Here we have 16 crystals that contain indium, and for each one the table lists the mean nearest-neighbour distance, band gap, transverse speed of sound and maximum zone-centre phonon frequency without LO shift, which we calculated with r2SCAN in the unnamed code.

| crystal | structure | mean nearest-neighbour distance (Å) | band gap (eV) | transverse speed of sound (km/s) | max. phonon at Γ, no LO shift (cm⁻¹) |
|---|---|---|---|---|---|
| In3BAs2P2 | R3m | 2.3677 | 0.00 | 2.5 | 700 |
| LuGa2InO6 | P-3m1 | 1.9887 | 2.41 | 3.3 | 698 |
| InBSbP | R3m | 2.1995 | 0.71 | 3.1 | 678 |
| InCuO2 | R-3m | 1.9174 | 0.68 | 2.5 | 672 |
| AlGaIn2S6 | P-6m2 | 2.4420 | 0.76 | 2.8 | 445 |
| In2PN | P-4m2 | 2.3023 | 0.00 | 2.6 | 441 |
| LiInCo4Se8 | F-43m | 2.4180 | 0.52 | 2.5 | 338 |
| In5AsP4 | I-4 | 2.5659 | 0.83 | 2.6 | 338 |
| AlGa2In3As6 | P31m | 2.5051 | 0.45 | 2.6 | 337 |
| In2AsP | Pm | 2.5849 | 0.48 | 2.5 | 323 |
| GaInS2 | P4/mmm | 2.6968 | 0.00 | 2.4 | 254 |
| Ga3InAs4 | P-43m | 2.4880 | 0.56 | 2.8 | 251 |
| GaIn2SbAs2 | P3m1 | 2.6136 | 0.00 | 2.3 | 218 |
| InAg2Au | P-6m2 | 2.8976 | 0.00 | 1.4 | 159 |
| NaIn2 | P6_3/mmc | 3.0487 | 0.00 | 1.8 | 159 |
| ZnIn2 | fluorite | 2.8323 | 0.00 | 1.5 | 137 |

Now compare transverse speed of sound with band gap: crystals with a higher transverse speed of sound mostly have a larger band gap too. Not every crystal fits, though. In2PN has a transverse speed of sound of 2.6 km/s against 2.5 km/s for InCuO2, but its band gap, at 0.00 eV, is smaller than the 0.68 eV of InCuO2. We can write down one more exception with Ga3InAs4 and In5AsP4. The transverse speed of sound is higher for Ga3InAs4, 2.8 km/s compared with 2.6 km/s for In5AsP4. For band gap, though, the value of Ga3InAs4, 0.56 eV, is smaller than the value of In5AsP4, 0.83 eV. The transverse speed of sound spans from 1.4 km/s for InAg2Au up to 3.3 km/s for LuGa2InO6.